Computed formation energy and volume per atom for crystals that contain arsenic

We report here the formation energy and volume per atom of 12 crystals that contain arsenic, as calculated at the PBE level in GPAW.

```
crystal        structure  formation energy (eV/atom)  volume per atom (Å³)
BaRu2As2          I4/mmm                      −0.669                  21.8
K4Na4SiGe3As8         C2                      −0.345                  28.9
GaIn5As6              Cm                      −0.261                  28.5
In5As2P3            Imm2                      −0.251                  27.5
Al2InSb2As          Imm2                      −0.230                  29.6
AlIn2SbAs2          P3m1                      −0.223                  29.5
In6SbAs4P           P3m1                      −0.213                  29.9
MgCdGe2As4        P222_1                      −0.184                  25.9
BeGeAsP               Pm                      −0.170                  19.1
GaIn3Sb2As2         P3m1                      −0.140                  31.4
AlSb2As3            P3m1                      −0.016                  32.1
B4As3N              Pmm2                       0.071                  11.8
```

The data show no consistent trend linking the volume per atom to the formation energy. AlSb2As3 shows the largest volume per atom (32.1 Å³) and B4As3N the smallest (11.8 Å³).